### Computed elastic constant C12, elastic constant C11 and maximum zone-centre phonon frequency without LO shift for crystals of space group P-6m2

The table below collects the elastic constant C12, elastic constant C11 and maximum zone-centre phonon frequency without LO shift for 17 crystals of space group P-6m2, computed with MACE-MPA-0 in MACE.

```
crystal     C12 (GPa)  C11 (GPa)  max. phonon at Γ, no LO shift (cm⁻¹)
W4MoN5          392.1     759.88                                   582
TiMo2N3         232.1     582.71                                   607
Ga2CuSiN4       204.2     310.58                                   622
HfVNi6          140.1     309.37                                   247
Al5CuRu4         84.1     237.66                                   299
Y2MnCrO6        115.7     225.05                                   704
La2HfN2O2       158.5     201.82                                   540
In2CuGeO6       149.3     189.34                                   689
In2Ni3Pd         85.8     172.66                                   243
Ag3Pd3Sn2        77.2     134.47                                   155
Al2GaInS6       106.9     116.44                                   459
Y4P2S3           66.0     115.49                                   359
Na2CdSnO4        89.3     112.69                                   613
YAgO2            96.8     110.94                                   396
BaSrZn2Ge2       30.1      91.58                                   167
Na2SnPbO4        80.0      77.70                                   565
Na3BrCl2         13.9      35.71                                   252
```

Of all the crystals here, W4MoN5 gives the highest elastic constant C12, 392.1 GPa, and Na3BrCl2 the lowest elastic constant C12, 13.9 GPa. Broadly, crystals with a higher elastic constant C12 also have a higher elastic constant C11, though not every pair follows this. Take Al2GaInS6 and Al5CuRu4, though. The elastic constant C12 of Al2GaInS6 is higher, 106.9 GPa to 84.1 GPa, but its elastic constant C11, at 116.44 GPa, is lower than the 237.66 GPa of Al5CuRu4. If we take just the 4 crystals that contain nitrogen, their elastic constant C12 averages 246.7 GPa, against 87.3 GPa for the other crystals.